# Table of density, formation energy and density of states near the Fermi level for crystals of space group Cmmm that contain nickel

PBEsol calculations in VASP 6.6.1 give the density, formation energy and density of states near the Fermi level of the 6 crystals of space group Cmmm that contain nickel listed here. The mean atomic mass needs no calculation beyond the formula.

```
crystal	mean atomic mass (u)	density (g/cm³)	formation energy (eV/atom)	DOS within 0.2 eV of the Fermi level (states/eV per atom)
Al3NiRu2	57	7.432	-0.716	0.27
Y2MgNiAu	92	7.178	-0.572	0.74
Ga3Ni5	63	9.129	-0.421	0.47
GdCoNi4	75	9.491	-0.252	1.20
MnNi2Pt3Ru2	120	15.185	0.024	1.50
NiCu	61	9.349	0.062	0.94
```

In most cases, the crystals with the higher formation energy also have the higher density of states near the Fermi level. Compare Ga3Ni5 with Y2MgNiAu: formation energy -0.421 eV/atom against -0.572 eV/atom, density of states near the Fermi level 0.47 states/eV per atom against 0.74 states/eV per atom. The formation energy of Ga3Ni5 is higher, and still its density of states near the Fermi level is lower. The formation energy is highest for NiCu and lowest for Al3NiRu2, at 0.062 eV/atom and -0.716 eV/atom.